The table lists the mean nearest-neighbour distance and density of 12 crystals of three elements, as calculated with r2SCAN in VASP.

```
crystal	mean nearest-neighbour distance (Å)	density (g/cm³)
ThNi2Ge2 (I4/mmm)	2.53	9.81
ThGeTe (I4/mmm)	3.10	8.72
SrAg4Sb2 (R-3m)	2.90	7.67
Sn2Pb3Se5 (C2/m)	3.02	7.27
Rb2Pt3Se4 (Fmmm)	2.75	7.09
ScGa3N4 (Pm-3m)	2.16	6.41
HfTi3Se8 (C2/m)	2.52	5.80
LiAgO (half-Heusler)	2.31	5.69
Si2Ge5Sn (P-42m)	2.45	4.77
Al7InN8 (P3m1)	1.90	3.93
AlGa3P4 (Cm)	2.36	3.68
Na4SeS5 (Cm)	2.46	2.55
```

For ThGeTe, a mean nearest-neighbour distance of 3.10 Å is calculated, which is the largest in the table. The smallest mean nearest-neighbour distance is that of Al7InN8, 1.90 Å. A tendency can be seen for the mean nearest-neighbour distance to be larger in crystals whose density is higher. ScGa3N4 and Na4SeS5 go against this. Although the density of ScGa3N4 (6.41 g/cm³) is higher than that of Na4SeS5 (2.55 g/cm³), a smaller mean nearest-neighbour distance is obtained for ScGa3N4: 2.16 Å against 2.46 Å.